**Comparing films with (001) faces by electron affinity, minimum direct gap and ionisation energy**

Below you will find 9 films with (001) faces. Their electron affinity, minimum direct gap and ionisation energy were calculated with HSE06, and VASP 6.6.1 was the program used. As a preparation step, all crystal structures were relaxed with PBEsol.

\begin{tabular}{lrrrrr}
\hline
crystal & crystal structure & film & electron affinity (eV) & minimum direct gap (eV) & ionisation energy (eV) \\
\hline
ZrHfO4(001) & – & 7 Å, O at the surface & 1.7 & 5.3 & 6.873 \\
Si(001) & diamond & 13.6 Å, H-capped & 3.7 & 1.7 & 5.323 \\
InI(001) & Cmcm & 7.0 Å & 3.2 & 2.3 & 5.572 \\
TiGeO4(001) & P2\_1/c & 4.9 Å & 4.1 & 4.3 & 8.274 \\
KF(001) & rock salt & 10.6 Å & 0.8 & 6.7 & 7.550 \\
PbTe(001) & rock salt & 9.7 Å & 3.5 & 1.2 & 4.730 \\
CdSb(001) & Pbca & 4.3 Å & 3.4 & 1.8 & 4.818 \\
MgZnO2(001) & – & 11 Å, Zn at the surface & 2.5 & 4.4 & 5.500 \\
HfWO4(001) & P2\_1 & 10.3 Å & 2.6 & 0.2 & 2.770 \\
\hline
\end{tabular}

The highest ionisation energy belongs to TiGeO4(001), at 8.274 eV. At the other end sits HfWO4(001), whose ionisation energy of 2.770 eV is the lowest in the table. As a general pattern, the ionisation energy tends to be higher where the minimum direct gap is larger. Some crystals may not follow it. Not every pair follows it. Compare ZrHfO4(001) and TiGeO4(001): the minimum direct gap of ZrHfO4(001) is 5.3 eV, that of TiGeO4(001) is 4.3 eV, but for the ionisation energy we find 6.873 eV for ZrHfO4(001) and 8.274 eV for TiGeO4(001), so the ionisation energy of ZrHfO4(001) is lower.